Each row is one of 17 cobalt-doped crystals. The columns give distance to the site's neighbours and change in volume per atom. Every value was calculated with r2SCAN, using the unnamed plane-wave code.

| crystal | crystal structure | defect | mean distance to neighbours (Å) | change in volume (%) |
|---|---|---|---|---|
| GaF3 | R-3c | Co-doped, cell of 32 atoms | 1.910 | 0.37 |
| Mg2Al3GaO8 | R-3m | Co-doped, cell of 28 atoms | 1.938 | -0.03 |
| Al4NiPt3 | R3 | Co-doped, cell of 32 atoms | 2.545 | -0.08 |
| GaN | zinc blende | Co-doped, cell of 32 atoms | 1.946 | -0.08 |
| Mn2Al | I4/mmm | Co-doped, cell of 27 atoms | 2.428 | -0.10 |
| Al4NiRu3 | Im-3m | Co-doped, cell of 32 atoms | 2.531 | -0.11 |
| Ta2Ni | I4/mcm | Co-doped, cell of 24 atoms | 2.574 | -0.14 |
| Ni2Si3 | P6_3/mmc | Co-doped, cell of 30 atoms | 2.320 | -0.19 |
| NiSi2 | fluorite | Co-doped, cell of 48 atoms | 2.304 | -0.55 |
| RuB2 | Pmmn | Co-doped, cell of 48 atoms | 2.121 | -0.77 |
| ThAlRh | P-62m | Co-doped, cell of 27 atoms | 2.711 | -0.79 |
| Ti2Al2RhIrRu2 | I4mm | Co-doped, cell of 32 atoms | 2.778 | -0.80 |
| Ir5Sn7 | I4mm | Co-doped, cell of 36 atoms | 2.708 | -0.94 |
| BaIn9Ir2 | P6/mmm | Co-doped, cell of 24 atoms | 2.741 | -1.32 |
| Cu2ZnSnSe4 | I-4 | Co-doped, cell of 40 atoms | 2.385 | -1.90 |
| Si4Ge2C | Cm | Co-doped, cell of 28 atoms | 1.880 | -2.38 |
| InGaZnO4 | R3m | Co-doped, cell of 28 atoms | 1.984 | -3.51 |

In this set, the distance to the site's neighbours does not follow the change in volume per atom in any clear way. Split the table by whether the crystals contain gallium. The 4 that do average 1.944 Å in distance to the site's neighbours. The rest average 2.464 Å. At the top of the distance to the site's neighbours range is Co-doped Ti2Al2RhIrRu2, with 2.778 Å. At the bottom is Co-doped Si4Ge2C, with 1.880 Å.